For 9 films that contain magnesium, the mean nearest-neighbour distance, surface energy and band gap given below were calculated at the PBEsol level using the unnamed plane-wave code.

```
crystal           crystal structure    film  mean nearest-neighbour distance (Å)  surface energy (J/m²)  band gap (eV)
MgZn2CdS4(11-20)               P3m1   3.9 Å                                2.282                    0.4          2.896
MgZn4SeS4(11-20)                R3m   3.9 Å                                2.260                    0.4          2.667
MgCdS2(11-20)                  P3m1  12.2 Å                                2.432                    0.5          2.284
Mg2SnS3(010)                   Immm   5.5 Å                                2.530                    0.2          2.022
Mg2AlAgS4(100)                I-42m   5.7 Å                                2.264                    0.9          1.709
MgVO3(110)                     Cmcm   4.7 Å                                1.734                    1.2          1.160
MgZn4O5(110)                 I4/mmm   4.3 Å                                2.108                    0.8          1.096
Mg6Se5S(010)                   C2/m   5.7 Å                                2.617                    0.9          0.176
Mg2Ge(311)             antifluorite   9.6 Å                                2.650                    1.2          0.000
```

Surface energy and band gap broadly run against each other in this set, with a higher surface energy usually matched by a smaller band gap. MgVO3(110) and Mg6Se5S(010) run against this tendency. The surface energy of MgVO3(110) is higher (1.2 J/m² against 0.9 J/m²), yet its band gap is larger (1.160 eV against 0.176 eV). For the 6 crystals that contain sulfur, the surface energy averages 0.6 J/m². The remaining crystals average 1.1 J/m².